Included here are 9 crystals that contain molybdenum, each with its formation energy and electron mean free path at 300 K. The calculations were carried out in the unnamed code at the PBEsol level.

```
crystal  structure  formation energy (eV/atom)  electron mean free path at 300 K (nm)
V3MoN4       P-6m2                     -1.1862                                   17.6
NbMo3         Immm                     -0.0871                                   17.6
TaNbMo2       P2/m                     -0.0936                                   13.7
NbMo        P4/mmm                     -0.0723                                   13.0
NbMoSi4       C2/m                     -0.5789                                   11.3
W3Mo      P4_2/mmc                      0.0901                                    9.7
WMoC        Pmn2_1                     -0.1571                                    4.3
TaMoN2       P-6m2                     -0.8706                                    3.2
V3Mo          Cmcm                     -0.0727                                    3.1
```

Of the crystals listed, V3MoN4 has the lowest formation energy (-1.1862 eV/atom) and W3Mo the highest (0.0901 eV/atom). Within this table, formation energy and electron mean free path at 300 K show no clear relationship. NbMo (-0.0723 eV/atom) and V3Mo (-0.0727 eV/atom) are almost matched in formation energy, yet their electron mean free path at 300 K differs noticeably, at 13.0 nm and 3.1 nm respectively.